Below are 10 films with (001) faces with their mean nearest-neighbour distance and surface energy. All values were calculated with PET-OMat-S using UPET 0.3.1.

| crystal | crystal structure | film | mean nearest-neighbour distance (Å) | surface energy (J/m²) |
|---|---|---|---|---|
| NaBr(001) | rock salt | 6.0 Å | 2.945 | 0.11 |
| MoSBr(001) | F-43m | 15.1 Å | 2.474 | 0.24 |
| TiO2(001) | P4_2/mnm | 5.9 Å | 1.805 | 0.88 |
| FeS2(001) | Pa-3 | 5.3 Å | 2.194 | 1.02 |
| Co3Se4(001) | C2/m | 16.1 Å | 2.327 | 1.03 |
| Al3Ru2(001) | I4/mmm | 21.5 Å | 2.550 | 1.16 |
| OsS2(001) | Pa-3 | 11.3 Å | 2.260 | 1.28 |
| Ti(001) | fcc | 10.3 Å | 2.797 | 1.39 |
| CoIrSi2(001) | P2_1 | 13.9 Å | 2.355 | 1.40 |
| Ni(001) | fcc | 8.8 Å | 2.447 | 2.44 |

Of all the entries, Ni(001) has the highest surface energy, at 2.44 J/m². The lowest surface energy, 0.11 J/m², is found for NaBr(001). In this table the surface energy and the mean nearest-neighbour distance show no clear relation.